## Calculated distance to the site's neighbours and change in volume per atom for point defects in crystals that contain strontium

The following table gives calculated values of distance to the site's neighbours and change in volume per atom for 19 point defects in crystals that contain strontium. All calculations used PBEsol and were run in the unnamed plane-wave code.

| crystal | crystal structure | defect | mean distance to neighbours (Å) | change in volume (%) |
|---|---|---|---|---|
| Sr3SiO | Pnma | 25% P | 2.821 | 9.20 |
| Sr3V2O8 | R-3m | Hf-doped, cell of 26 atoms | 1.913 | 3.81 |
| SrRu2O6 | P-31m | Se-doped, cell of 27 atoms | 2.399 | 3.16 |
| SrZrO3 | Pnma | 4.17% P | 2.453 | 3.14 |
| Sr2Cu3O5 | Cmmm | In-doped, cell of 40 atoms | 2.067 | 2.05 |
| SrGa2Au2 | Cmme | Hg-doped, cell of 30 atoms | 2.803 | 1.64 |
| SrCu2O3 | Cmmm | Au-doped, cell of 36 atoms | 2.024 | 1.50 |
| Sr3Ti2O7 | I4/mmm | Sc-doped, cell of 48 atoms | 2.040 | 1.47 |
| SrNi2Ge | P6_3/mmc | Pd-doped, cell of 32 atoms | 2.526 | 0.99 |
| SrSi2 | P4_332 | Al-doped, cell of 24 atoms | 2.444 | 0.93 |
| Sr2NbAlO6 | Fm-3m | Ga-doped, cell of 40 atoms | 1.956 | 0.92 |
| SrRuTeO6 | P312 | N-doped, cell of 27 atoms | 1.953 | 0.73 |
| Sr2TaGaO6 | I4/m | N-doped, cell of 30 atoms | 1.984 | 0.73 |
| SrCu2Sb2 | Cmme | Pb-doped, cell of 30 atoms | 2.712 | 0.59 |
| Ba3SrMo4O16 | P1 | F-doped, cell of 48 atoms | 2.041 | -0.24 |
| SrNi4O8 | R-3m | 6.25% Co | 1.881 | -0.52 |
| SrCd2AsP | P4mm | 8.33% Ag | 2.849 | -0.89 |
| SrTiO3 | I4/mcm | Rh-doped, cell of 40 atoms | 2.731 | -1.15 |
| Sr2LaRuO6 | R-3 | Sc-doped, cell of 40 atoms | 2.119 | -4.30 |

At one end of the change in volume per atom range stands Sr3SiO with 25% P with 9.20 %. At the other end stands Sc-doped Sr2LaRuO6 with -4.30 %. Plotting the change in volume per atom against the distance to the site's neighbours for these entries gives no recognizable trend.